Calculations with PBE in Quantum ESPRESSO supply the minimum direct gaps of the 11 crystals that contain titanium gathered in the following table. As for the mean atomic mass, it follows from the formula and involves no calculation.

```
crystal,structure,minimum direct gap (eV),mean atomic mass (u)
HfTi2Ni3Sn3,Imm2,0.6,89.60
TiTl2F6,P-3m1,4.2,63.40
Ti3Bi4O12,I4/mmm,2.2,61.66
PbTiO3,I4/m,2.4,60.61
BaTi2PbO6,Fm-3m,1.9,53.63
HfTiO4,P2_1/c,2.2,48.39
TiWO5,Pmm2,0.6,44.53
TiSnO3,R-3,2.0,42.91
Zr2HfTi2O10,R-3m,1.9,41.11
TiSnO4,Pnc2,2.9,38.43
ZrTiGe2O6,Fm-3m,1.7,38.03
```

Within this set, knowing the mean atomic mass gives no clear indication of the minimum direct gap.